The table below gives the volume per atom, transverse speed of sound and density of 12 crystals of three elements, calculated with PET-OMat-S in UPET.

```
crystal,volume per atom (Å³),transverse speed of sound (km/s),density (g/cm³)
CoNi3Pt4 (P4mm),13.39,2.2,15.744
NiIrRu2 (Pmm2),13.35,3.0,14.090
VWN2 (Pmm2),9.54,4.2,11.440
HfCuSn (P6_3/mmc),18.49,2.2,10.799
Ru4SiSn3 (R3),16.56,2.4,9.884
Co3AuSn4 (P2/m),18.61,2.0,9.463
InPdSn2 (P-3m1),24.91,1.3,7.644
Hg4SeS3 (Pmm2),27.90,1.5,7.272
Ni3PdSi4 (Pm),12.87,3.1,6.368
Cd7Te5Se2 (R3m),34.45,1.6,5.449
Nb3VO8 (Cmmm),12.08,3.9,5.244
MgGeAs2 (Pna2_1),25.65,2.5,3.994
```

- At 4.2 km/s, the transverse speed of sound of VWN2 is the highest in the table. The transverse speed of sound of InPdSn2, at 1.3 km/s, is the lowest.
- On the whole, a higher transverse speed of sound goes with a smaller volume per atom.
- MgGeAs2 is an exception: its transverse speed of sound is higher than that of CoNi3Pt4 (2.5 km/s against 2.2 km/s), yet its volume per atom is larger (25.65 Å³ against 13.39 Å³).